The table lists maximum shift of a host atom, defect formation energy and outward shift of the neighbours for 9 point defects in crystals that contain phosphorus, all computed with SevenNet-0 in SevenNet.

```
crystal,crystal structure,defect,max. shift of a host atom (Å),defect formation energy (eV),mean outward shift of neighbours (Å)
Nb2AsP,Imm2,"P-on-As antisite, +2% biaxial strain in the (001) plane, cell of 36 atoms",0.090,-0.6,-0.1
Ga2In2As3P,R3m,"Ga-on-In antisite (next to 3 As and 1 P), cell of 32 atoms",0.144,-0.3,-0.1
AlInAsP,Cm,"In-on-Al antisite (next to 1 As and 3 P), cell of 36 atoms",0.164,0.7,0.2
BeCdSi2P4,I-4,"Si-on-Be antisite, cell of 32 atoms",0.110,0.8,0.1
GaInSbP,Pmm2,"Ga-on-P antisite, −1.6% biaxial strain in the (001) plane, cell of 32 atoms",0.177,0.9,0.1
In5As3P2,R3m,"In-on-As antisite (site 3 of 3), cell of 30 atoms",0.156,1.3,0.1
Al5SbAs3P,R3m,"Sb-on-Al antisite (site 5 of 5), cell of 70 atoms",0.251,1.7,0.2
In3SbAsP,Imm2,"In vacancy (next to 2 As and 2 P), cell of 29 atoms",0.415,2.1,-0.3
NbPO5,P4/nmm,"P vacancy, cell of 27 atoms",0.925,15.3,-0.4
```

Where the maximum shift of a host atom is larger, the defect formation energy is mostly higher as well. One exception is the Ga-on-In antisite in Ga2In2As3P. Its maximum shift of a host atom is larger than that of the Si-on-Be antisite in BeCdSi2P4 (0.144 Å vs 0.110 Å), but its defect formation energy is lower (−0.3 eV vs 0.8 eV). At 15.3 eV, the defect formation energy of the P vacancy in NbPO5 is the highest here. The defect formation energy of the P-on-As antisite in Nb2AsP, −0.6 eV, is the lowest.

The defects are neutral, and their energies are for atoms exchanged with the pure elements.